## The net spin moments per atom of some crystals that contain tungsten

Below are 6 crystals that contain tungsten. Their net spin moments per atom come from calculations with optB88-vdW in SIESTA 5.4.2. The relaxation of the structures was done beforehand, with PBEsol. The mean atomic mass follows from the formula alone. It is not a result of the calculations.

\begin{tabular}{lrrr}
\hline
crystal & structure & mean atomic mass (u) & net moment per atom (μB) \\
\hline
Co12W & Im-3 & 68.5 & 1.2 \\
NbCrWN3 & Imm2 & 61.8 & 0.5 \\
Nb2CrWN4 & Amm2 & 59.7 & 0.2 \\
Hf2TiWO8 & Cmm2 & 59.7 & 0.2 \\
Nb2CrWN4 & Fmm2 & 59.7 & 0.2 \\
Nb2CrWN4 & Pmm2 & 59.7 & 0.1 \\
\hline
\end{tabular}

The net spin moment per atom is largest for Co12W, at 1.2 μB. It is smallest for Nb2CrWN4 (Pmm2), at 0.1 μB. The net spin moment per atom and the mean atomic mass tend to rise together. A crystal with a larger net spin moment per atom usually has a higher mean atomic mass too. These results say nothing about whether the crystals can be made. Some of them exist only on paper.